Computed mean nearest-neighbour distance and density of crystals of space group P-6m2

For 12 crystals of space group P-6m2 we calculated the mean nearest-neighbour distance and density with PBE in GPAW, and the results are gathered in the table below. The mean atomic mass is not a result of the calculations but follows directly from the chemical formula.

| crystal | mean nearest-neighbour distance (Å) | mean atomic mass (u) | density (g/cm³) |
|---|---|---|---|
| AgSn2Bi2Sb | 3.153 | 148 | 8.8 |
| Mg7Ti | 3.091 | 27 | 2.1 |
| CaPbP | 3.003 | 93 | 5.6 |
| ScNb | 2.938 | 69 | 5.4 |
| CuPt3 | 2.695 | 162 | 18.1 |
| ZrTaSe2 | 2.629 | 108 | 8.2 |
| Ni6WMo | 2.535 | 79 | 11.0 |
| Zr4ZnPbC2 | 2.502 | 83 | 7.7 |
| LuYIr6BC3 | 2.343 | 122 | 15.4 |
| LiCo6P4 | 2.265 | 44 | 6.5 |
| HfSiN2 | 2.119 | 59 | 9.5 |
| CrMoB4 | 1.897 | 32 | 6.2 |

Crystals with a higher density mostly have a higher mean atomic mass as well, although the trend is not strict. The tendency does not hold for HfSiN2 and CaPbP. Although the density of HfSiN2 is higher (9.5 g/cm³ against 5.6 g/cm³), its mean atomic mass is lower than that of CaPbP (59 u against 93 u). The comparison between CaPbP and HfSiN2 shows that heavier atoms do not guarantee a higher density. In CaPbP the volume per atom is 27.401 Å³ against 10.225 Å³, which is enough to make it the less dense crystal, as density is mean atomic mass over volume per atom. Likewise, Ni6WMo has a higher density than ZrTaSe2, with 11.0 g/cm³ against 8.2 g/cm³, and still its mean atomic mass of 79 u is lower than the 108 u found for ZrTaSe2. The atoms of ZrTaSe2 weigh more on average than those of Ni6WMo, yet ZrTaSe2 is less dense. This is because each atom occupies 21.767 Å³, against 11.963 Å³ in Ni6WMo, and density is mean atomic mass over volume per atom. The density ranges from 2.1 g/cm³ for Mg7Ti up to 18.1 g/cm³ for CuPt3.